### Calculated ionisation energy, electron affinity and band gap for films that contain oxygen

Each row is one of 14 films that contain oxygen, with its calculated ionisation energy, electron affinity and band gap. The method was LDA, and the program was VASP 6.6.1. The geometries come from an earlier relaxation with HSE06.

| crystal | crystal structure | film | ionisation energy (eV) | electron affinity (eV) | band gap (eV) |
|---|---|---|---|---|---|
| Ga2O3(010) | Pbcn | 10.0 Å | 6.994 | 5.96 | 1.03 |
| ZnMoO4(110) | P2/c | 7.2 Å | 8.233 | 5.57 | 2.67 |
| SrW2O6(010) | C2/m | 17.6 Å | 6.309 | 4.96 | 1.35 |
| SiGeN2O(010) | Cc | 8.5 Å | 6.814 | 4.42 | 2.39 |
| ZrGe2O6(10-11) | P-31m | 12.4 Å | 7.402 | 4.23 | 3.17 |
| Zn2GaNO2(100) | Cmc2_1 | 4.8 Å | 5.757 | 4.15 | 1.60 |
| Sr2ZnCu2S2O2(100) | I4/mmm | 6.0 Å | 4.130 | 3.89 | 0.24 |
| AlCuO2(10-10) | P6_3/mmc | 12.3 Å | 5.214 | 3.70 | 1.51 |
| Ba2Sn3O8(110) | C2/m | 5.7 Å | 5.152 | 3.13 | 2.02 |
| TeO2(100) | P4_12_12 | 12.1 Å | 6.012 | 3.07 | 2.94 |
| K2Ge2Pb2O7(10-10) | P-3 | 10.0 Å | 4.949 | 2.56 | 2.39 |
| HfO2(110) | P2_1/c | 7.2 Å | 6.413 | 2.51 | 3.90 |
| CaSnO3(10-11) | R-3 | 4.5 Å | 4.904 | 2.47 | 2.43 |
| CaO2(010) | C2/c | 8.9 Å | 3.730 | 1.68 | 2.05 |

Sort the rows by ionisation energy, and the electron affinity mostly rises along with it. Compare HfO2(110) with Sr2ZnCu2S2O2(100). The ionisation energy is 6.413 eV for HfO2(110) and 4.130 eV for Sr2ZnCu2S2O2(100). The electron affinity is 2.51 eV and 3.89 eV. So HfO2(110) has the higher ionisation energy and yet the smaller electron affinity. No crystal in the table exceeds Ga2O3(010) in electron affinity, at 5.96 eV. None falls below CaO2(010), at 1.68 eV.